**Formation energy and band gap of crystals of space group C2/m**

Below, the table shows the formation energy and band gap of 7 crystals of space group C2/m, as we calculate them with PBE in ABINIT 10.8.3. The formula of each crystal fixes its mean atomic mass, so this column is not a result of the calculations.

| crystal | mean atomic mass (u) | formation energy (eV/atom) | band gap (eV) |
|---|---|---|---|
| Pb5Te2Se3 | 153 | -0.4970 | 0.56 |
| Cs4KF5 | 67 | -2.6302 | 5.35 |
| Li2ScBiS4 | 50 | -1.2520 | 1.65 |
| Nb4C3N2 | 48 | -0.5019 | 0.00 |
| Li2ScSbS4 | 39 | -1.2215 | 1.19 |
| NaLi2Rh3O6 | 37 | -1.1542 | 1.24 |
| Li2ScAsS4 | 33 | -1.1822 | 1.62 |

Most crystals follow one pattern here: the larger the band gap, the lower the formation energy. Compared with Nb4C3N2, Pb5Te2Se3 goes against the trend. It has a larger band gap, 0.56 eV instead of 0.00 eV, and still its formation energy of -0.4970 eV/atom is higher than the -0.5019 eV/atom of Nb4C3N2. At 5.35 eV, the band gap of Cs4KF5 is the largest band gap in the table. The smallest band gap belongs to Nb4C3N2, with 0.00 eV. Measured band gaps are usually larger than those that PBE predicts.